Computed ionisation energy and minimum direct gap for films that contain phosphorus

The table below lists the ionisation energy and minimum direct gap of 8 films that contain phosphorus, all calculated with LDA in GPAW 26.7.0. The atomic positions and cell shapes were relaxed in advance, using PBEsol.

\begin{tabular}{lrrrr}
\hline
crystal & crystal structure & film & ionisation energy (eV) & minimum direct gap (eV) \\
\hline
AlP(11-20) & wurtzite & 9.7 Å & 5.96 & 1.832 \\
InP(110) & zinc blende & 16.6 Å & 5.28 & 0.914 \\
AlGa2P3(100) & Imm2 & 7.7 Å & 5.68 & 1.420 \\
Ga2SbP(110) & – & 9 Å, P at the surface & 5.07 & 0.411 \\
Ga4InAs2P3(010) & Cm & 7.9 Å & 5.34 & 1.276 \\
AlGa2As2P(010) & Imm2 & 17.8 Å & 5.24 & 1.403 \\
Ca2ZrGeB2P2(100) & – & 8 Å, Zr at the surface & 3.43 & 0.309 \\
Cd2PI(11-20) & R3m & 8.7 Å & 5.51 & 1.294 \\
\hline
\end{tabular}

The ionisation energy and the minimum direct gap mostly go up together in this table: a higher ionisation energy usually comes with a larger minimum direct gap. Not all crystals follow this pattern. The ionisation energy is higher for Ga4InAs2P3(010) (5.34 eV) than for AlGa2As2P(010) (5.24 eV), whereas the minimum direct gap of Ga4InAs2P3(010) (1.276 eV) is smaller than that of AlGa2As2P(010) (1.403 eV). The ionisation energy ranges from 3.43 eV for Ca2ZrGeB2P2(100) up to 5.96 eV for AlP(11-20). The mean ionisation energy is 5.63 eV among the 3 crystals that contain aluminium, compared with 4.93 eV among the rest.